Crystals that contain copper compared by density, formation energy and volume per atom

This table covers 18 crystals that contain copper. Its columns give the density, formation energy and volume per atom, computed with PBEsol using VASP. Keep in mind that the mean atomic mass is not computed. It is fixed by the formula. A word of caution. Some of these crystals exist only on paper. Calculations of this kind cannot tell whether they can be made.

```
crystal             density (g/cm³)  mean atomic mass (u)  formation energy (eV/atom)  volume per atom (Å³)
Cu3Ag3Pt (Cmcm)                11.9                101.33                     −0.0172                14.159
NiCu6Pt (P-6m2)                11.2                 79.38                     −0.0340                11.787
Ni4CuAgSn2 (R3m)                9.8                 80.45                     −0.0212                13.622
Ni2Cu3 (I4/mmm)                 9.4                 61.60                      0.0239                10.890
NiCu3 (P6_3/mmc)                9.4                 62.33                      0.0196                11.068
Ti2AlNiCu12 (Fmm2)              8.2                 59.00                     −0.0635                11.992
In3Cu (Cu3Au type)              8.0                102.00                      0.1777                21.213
La4CuPtO8 (Cmmm)                7.8                 67.30                     −2.6945                14.329
In2CuSn2 (I4/mmm)               7.7                106.12                      0.0429                22.812
CaCuBi (P6_3/mmc)               7.2                104.20                     −0.4940                24.019
CuSiBiS (R3m)                   6.1                 83.17                     −0.0505                22.542
GaCuO2 (Pna2_1)                 5.9                 41.32                     −1.2437                11.660
CsCu4S3 (P4/mmm)                5.5                 60.41                     −0.4633                18.088
CdCuS2 (C2/m)                   5.4                 60.02                     −0.2821                18.508
RbKCu6S4 (Cm)                   5.0                 52.84                     −0.5000                17.609
ZnInCdCuS4 (I-4)                4.7                 60.55                     −0.6084                21.306
NaLiCu2O2 (Immm)                3.9                 31.50                     −1.0676                13.344
KTiCuN2 (P-4m2)                 3.8                 35.70                     −0.6720                15.573
```

In the table, Cu3Ag3Pt has the highest density. That value is 11.9 g/cm³. At the other end sits KTiCuN2, with 3.8 g/cm³. Put the density next to the formation energy. Where the density is higher, the formation energy is mostly higher as well. Compare La4CuPtO8 with CdCuS2. The density is 7.8 g/cm³ for La4CuPtO8 and 5.4 g/cm³ for CdCuS2. The formation energy is −2.6945 eV/atom for La4CuPtO8 and −0.2821 eV/atom for CdCuS2. So here the trend breaks, since the formation energy of La4CuPtO8 is lower. The same thing happens with NiCu6Pt and In3Cu. NiCu6Pt has a density of 11.2 g/cm³, and In3Cu has 8.0 g/cm³. That gives NiCu6Pt the higher density. But in formation energy it is −0.0340 eV/atom against 0.1777 eV/atom, so NiCu6Pt's formation energy is lower. Now split the table. 3 crystals contain platinum. Their mean density is 10.3 g/cm³. The others average 6.7 g/cm³. La4CuPtO8 and In2CuSn2 almost match in density: 7.8 g/cm³ against 7.7 g/cm³. In formation energy they differ clearly: −2.6945 eV/atom against 0.0429 eV/atom.